## Record of formation energy, Poisson's ratio and shear modulus for crystals of space group Cmmm

This entry records the formation energy, Poisson's ratio and shear modulus of 12 crystals of space group Cmmm. The values came from LDA calculations run in VASP 6.6.1.

\begin{tabular}{lrrr}
\hline
crystal & formation energy (eV/atom) & Poisson's ratio & shear modulus (GPa) \\
\hline
ZnAg3 & -0.0304 & 0.381 & 34.74 \\
SiPbO4 & -1.9752 & 0.377 & 58.63 \\
TiSi & -0.6295 & 0.315 & 63.90 \\
Al2Co & -0.3839 & 0.317 & 65.82 \\
TiPbO4 & -2.2749 & 0.331 & 74.00 \\
RhIr3O8 & -1.2204 & 0.350 & 104.37 \\
ZrGeO4 & -2.8620 & 0.298 & 111.17 \\
SnSiO4 & -2.4805 & 0.282 & 133.75 \\
HfSiO4 & -3.3854 & 0.278 & 143.06 \\
SiGeO4 & -2.6082 & 0.250 & 173.27 \\
WSiGe & -0.2104 & 0.182 & 181.51 \\
CrWSi4 & -0.4089 & 0.173 & 186.94 \\
\hline
\end{tabular}

A higher Poisson's ratio tended to go with a lower shear modulus in this table. One case ran the other way: RhIr3O8, with the higher Poisson's ratio (0.350 against 0.315 for TiSi), had a shear modulus of 104.37 GPa, higher than the 63.90 GPa of TiSi. The Poisson's ratio was highest for ZnAg3 (0.381) and lowest for CrWSi4 (0.173).